**Values of Poisson's ratio, Debye temperature, shear modulus and band gap for crystals that contain arsenic**

We calculated the Poisson's ratio, Debye temperature, shear modulus and band gap of 18 crystals that contain arsenic with r2SCAN+rVV10, using the unnamed code, and collected the results in this table.

| crystal | Poisson's ratio | elastic Debye temperature (K) | shear modulus (GPa) | band gap (eV) |
|---|---|---|---|---|
| RuAs2 (Pnnm) | 0.209 | 492.7 | 121.8 | 0.57 |
| Ca4As2O (I4/mmm) | 0.206 | 430.1 | 47.0 | 1.54 |
| Al3As2P (Imm2) | 0.261 | 444.8 | 46.8 | 1.73 |
| Al3As2P (P3m1) | 0.261 | 444.6 | 46.7 | 1.68 |
| GaAlAs2 (P-4m2) | 0.249 | 372.6 | 46.0 | 1.47 |
| AlGaSbAs (R3m) | 0.251 | 321.4 | 39.1 | 0.79 |
| GaInAs2 (Amm2) | 0.268 | 289.9 | 36.3 | 0.39 |
| GaInAs2 (P-4m2) | 0.271 | 289.0 | 36.0 | 0.35 |
| GaInAs2 (R3m) | 0.270 | 287.1 | 35.5 | 0.16 |
| MgSiAsP (I2_12_12_1) | 0.298 | 401.2 | 34.2 | 1.48 |
| MgSiAs2 (I-42d) | 0.296 | 344.6 | 31.6 | 1.45 |
| In3As2P (P3m1) | 0.294 | 263.3 | 30.3 | 0.37 |
| In4As3P (Amm2) | 0.295 | 258.8 | 29.9 | 0.32 |
| In6SbAs2P3 (P31m) | 0.296 | 258.3 | 29.1 | 0.31 |
| Al3In3Bi3AsP2 (Cm) | 0.289 | 235.0 | 26.9 | 0.00 |
| Al3In3Bi3As2P (Cm) | 0.288 | 229.0 | 26.3 | 0.00 |
| AlInBiAs (R3m) | 0.288 | 223.2 | 25.8 | 0.00 |
| RbPb2AsBr2 (P-6m2) | 0.310 | 155.3 | 13.8 | 0.43 |

Among these, RbPb2AsBr2 has the highest Poisson's ratio (0.310) and Ca4As2O has the lowest Poisson's ratio (0.206). In most cases, the crystals with a higher Poisson's ratio show a lower shear modulus. Compare MgSiAsP with AlInBiAs. Although the Poisson's ratio of MgSiAsP is higher (0.298 against 0.288), its shear modulus is higher, at 34.2 GPa against 25.8 GPa. Although the Poisson's ratio of RuAs2 (0.209) is close to that of Ca4As2O (0.206), the shear modulus is quite different: 121.8 GPa for RuAs2 and 47.0 GPa for Ca4As2O.